Sheets that contain molybdenum and their calculated ionisation energy and minimum direct gap

This table reports calculated ionisation energy and minimum direct gap for 6 sheets that contain molybdenum. The calculations used HSE06@PBE in GPAW 26.7.0. Before these calculations, all structures were relaxed with rVV10.

<table>
<tr><th>crystal</th><th>form</th><th>ionisation energy (eV)</th><th>minimum direct gap (eV)</th></tr>
<tr><td>W2MoS6</td><td>single layer</td><td>5.99</td><td>2.29</td></tr>
<tr><td>MoS2</td><td>4 layers</td><td>5.52</td><td>2.19</td></tr>
<tr><td>WMoSe4</td><td>single layer</td><td>5.33</td><td>1.90</td></tr>
<tr><td>MoSe2</td><td>4 layers</td><td>5.16</td><td>1.90</td></tr>
<tr><td>MoTe2</td><td>2 layers</td><td>4.93</td><td>1.48</td></tr>
<tr><td>WMoTe4</td><td>4 layers</td><td>4.79</td><td>1.36</td></tr>
</table>

The smallest minimum direct gap in the table is that of WMoTe4 (1.36 eV), and the largest minimum direct gap is that of W2MoS6 (2.29 eV). In most cases, the minimum direct gap is larger where the ionisation energy is higher.